### Static permittivity, elastic constant C13, density and elastic constant C12 for crystals that contain cadmium

For 13 crystals that contain cadmium, the table shows static permittivity, elastic constant C13, density and elastic constant C12. These are results of PBEsol calculations run in Quantum ESPRESSO.

| crystal | structure | static relative permittivity | C13 (GPa) | density (g/cm³) | C12 (GPa) |
|---|---|---|---|---|---|
| CdTiO3 | R-3 | 21.9 | 108 | 5.92 | 157 |
| Be2CdN2 | P-3m1 | 28.0 | 119 | 5.94 | 95 |
| SrCdF4 | R-3m | 8.7 | 71 | 5.29 | 70 |
| CdCN2 | R-3m | 12.0 | 81 | 4.83 | 62 |
| Zn3CdSeS3 | R3m | 9.7 | 44 | 4.72 | 54 |
| MgZnCd2S4 | P3m1 | 8.7 | 44 | 4.04 | 51 |
| Zn2CdS3 | P3m1 | 9.5 | 47 | 4.48 | 50 |
| BeCdSeS | P3m1 | 9.0 | 43 | 4.67 | 44 |
| Be5CdSe6 | P3m1 | 8.5 | 35 | 4.72 | 44 |
| CdZnS2 | P-4m2 | 9.6 | 61 | 4.61 | 39 |
| AlInCdSe4 | I-4 | 10.5 | 26 | 5.13 | 27 |
| MgCdTe2 | P-4m2 | 9.6 | 33 | 4.81 | 24 |
| CdSO4 | I-4 | 5.5 | 11 | 3.25 | 5 |

The density and the static permittivity broadly rise together in this table. Not every pair follows the tendency. SrCdF4 has a higher density than Zn3CdSeS3 (5.29 g/cm³ and 4.72 g/cm³), but its static permittivity is lower (8.7 and 9.7).

A further exception is Be5CdSe6 against Zn2CdS3. Its density is higher, 4.72 g/cm³ to 4.48 g/cm³, but its static permittivity, 8.5, is lower than the 9.5 of Zn2CdS3. The 6 crystals that contain sulfur have a mean static permittivity of 8.7. The others average 14.2. The lowest static permittivity is that of CdSO4, 5.5. The highest is that of Be2CdN2, 28.0.